Using r2SCAN+rVV10 in the unnamed code, we obtain the change in volume per atom and maximum atomic spin moment of 12 point defects in crystals that contain zinc. The table below lists the results.

| crystal | crystal structure | defect | change in volume (%) | max. spin moment of an atom (μB) |
|---|---|---|---|---|
| ZnAl2O4 | spinel | Cd-doped, cell of 56 atoms | 2.05 | 0.1 |
| ZnGeN2 | R3m | 14.3% Ag | 1.82 | 0.2 |
| Zn2Cd2SeS3 | R3m | Sb-doped, cell of 32 atoms | 1.40 | 0.3 |
| ZnGeAs2 | I-42d | Nb-doped, cell of 40 atoms | 0.73 | 0.6 |
| ZnAg2GeTe4 | I-4 | V-doped, cell of 32 atoms | −0.33 | 1.7 |
| TiZnO3 | R3c | V-doped, cell of 40 atoms | −0.47 | 0.8 |
| ZnTe | wurtzite | Ni-doped, cell of 36 atoms | −0.76 | 1.2 |
| ZnSnP2 | I-42d | Mo-doped, cell of 40 atoms | −0.91 | 1.2 |
| Cu2ZnSnS4 | I-4 | Mo-doped, cell of 40 atoms | −1.00 | 1.3 |
| ZnS | zinc blende | 25% Co | −1.32 | 2.4 |
| InGaZnO4 | R3m | V-doped, cell of 28 atoms | −1.92 | 1.7 |
| Cu2ZnSnSe4 | I-4 | Ni-doped, cell of 40 atoms | −2.21 | 1.2 |

Cd-doped ZnAl2O4 has the largest change in volume per atom in the table, 2.05 %, and Ni-doped Cu2ZnSnSe4 has the smallest, −2.21 %. The table shows a general tendency for the change in volume per atom to decrease as the maximum atomic spin moment increases, although not in every case. An exception is V-doped ZnAg2GeTe4: its maximum atomic spin moment of 1.7 μB is larger than that of Ni-doped Cu2ZnSnSe4 (1.2 μB), while its change in volume per atom of −0.33 % is larger than that of Ni-doped Cu2ZnSnSe4 (−2.21 %).